### Table of density of states near the Fermi level and Fermi velocity for crystals that contain silver

The table lists the calculated density of states near the Fermi level and Fermi velocity of 13 crystals that contain silver, obtained with PBEsol in SIESTA. The calculations use structures relaxed earlier with PBE. The mean atomic mass follows directly from the composition and is not a result of the calculations.

```
crystal    structure  DOS within 0.2 eV of the Fermi level (states/eV per atom)  mean atomic mass (u)  mean Fermi velocity (×10⁵ m/s)
Al2CuAg           Cm                                                       0.33                 56.34                           9.456
Al2CuAg         Imm2                                                       0.25                 56.34                           9.104
Al2CuAg          R3m                                                       0.29                 56.34                           8.143
AlCoAg          P3m1                                                       0.80                 64.59                           2.954
TiAlAgRu       F-43m                                                       0.74                 70.95                           3.698
NbAlAgRu       F-43m                                                       1.02                 82.21                           2.441
VAg3      Cu3Au type                                                       0.71                 93.64                           3.347
AlCuAgPt        Pmmm                                                       0.37                 98.37                           7.084
TaAlAgRu       F-43m                                                       0.95                104.22                           2.550
In2Ag            R3m                                                       0.39                112.50                           9.747
AgAu          P4/mmm                                                       0.29                152.42                          12.533
AgAu         WC type                                                       0.29                152.42                          12.915
Hf2Ag         I4/mmm                                                       0.42                154.95                           4.596
```

Of the crystals listed, NbAlAgRu has the highest density of states near the Fermi level (1.02 states/eV per atom) and Al2CuAg (Imm2) the lowest density of states near the Fermi level (0.25 states/eV per atom). In most cases the density of states near the Fermi level is lower where the Fermi velocity is higher. Although the Fermi velocity of In2Ag is higher than that of Al2CuAg (R3m) (9.747 ×10⁵ m/s against 8.143 ×10⁵ m/s), its density of states near the Fermi level is higher (0.39 states/eV per atom against 0.29 states/eV per atom). The mean density of states near the Fermi level is 0.90 states/eV per atom for the 3 crystals that contain ruthenium and 0.41 states/eV per atom for the remainder.

Some of these crystals exist only on paper, and calculations of this kind cannot show whether all of them can be made.